Point defects in crystals that contain aluminium: maximum atomic spin moment and maximum gap near the Fermi level

For 12 point defects in crystals that contain aluminium, the maximum atomic spin moment and maximum gap near the Fermi level were calculated with PBEsol using the unnamed code, and the results are collected in the table below.

```
crystal    crystal structure                                                                   defect  max. spin moment of an atom (μB)  max. gap near the Fermi level (eV)
CaAl2O4               P2_1/m                                               Sc-doped, cell of 28 atoms                             0.493                                4.35
ScZnAlO4                 R3m                                             Al vacancy, cell of 27 atoms                             0.311                                3.28
Al2SeS                     –                                        As-doped, sheet, cell of 32 atoms                             0.197                                1.17
Al2CoO4               spinel                                              O vacancy, cell of 55 atoms                             2.308                                0.64
ScAl2InN4                I-4                                             Sc vacancy, cell of 31 atoms                             0.167                                1.09
GaAlN2                 P-4m2                                              N vacancy, cell of 31 atoms                             0.057                                2.34
AlN                 wurtzite                                 far pair of Na dopants, cell of 48 atoms                             0.303                                2.80
AlGaCu2O4               C2/m  Al vacancy, +2.4% biaxial strain in the (10-10) plane, cell of 31 atoms                             0.270                                0.76
Na7Al3O8                 P-1                               Al vacancy (site 3 of 3), cell of 35 atoms                             0.801                                2.53
AlIn3Se4                   –                                        Sn-doped, sheet, cell of 24 atoms                             0.103                                0.78
AlGaSbP                   Cm    Ni-doped, −1.5% biaxial strain in the (10-10) plane, cell of 36 atoms                             0.424                                0.21
TaNbAl2O8                 Cm                                               Cd-doped, cell of 36 atoms                             0.279                                3.13
```

In this table the maximum atomic spin moment and the maximum gap near the Fermi level vary without any obvious connection to one another. At 2.308 μB, the maximum atomic spin moment of the O vacancy in Al2CoO4 exceeds that of every other entry, and at 0.057 μB, the maximum atomic spin moment of the N vacancy in GaAlN2 is below all the rest.